**Data set: mean nearest-neighbour distance and formation energy of crystals that contain tungsten**

We calculate the mean nearest-neighbour distance and formation energy of 8 crystals that contain tungsten with PBEsol, running SIESTA, and collect the results in this table. Unlike the other columns, the mean atomic mass follows from the formula rather than from the calculations.

```
crystal,mean nearest-neighbour distance (Å),formation energy (eV/atom),mean atomic mass (u)
Cd2WC2 (Imm2),2.157,1.059,86.54
NbW3Si7Ge (I4mm),2.627,-0.439,76.14
W2MoSi6 (Fmmm),2.600,-0.497,70.24
Ta3NbWC5 (Imm2),2.205,-0.543,87.97
WMoO4 (P2/c),1.987,-2.080,57.30
VWO5 (I4mm),1.813,-2.184,44.97
NaW3O9 (P6/mmm),1.970,-2.327,55.27
HfWO4 (P2/c),2.011,-2.703,71.05
```

The mean atomic mass and the mean nearest-neighbour distance tend to rise together: a higher mean atomic mass usually comes with a larger mean nearest-neighbour distance. The tendency does not hold for Cd2WC2 and W2MoSi6. Although Cd2WC2 has a higher mean atomic mass (86.54 u, against 70.24 u for W2MoSi6), its mean nearest-neighbour distance of 2.157 Å is smaller than the 2.600 Å of W2MoSi6. VWO5 shows the smallest mean nearest-neighbour distance (1.813 Å), while NbW3Si7Ge shows the largest (2.627 Å).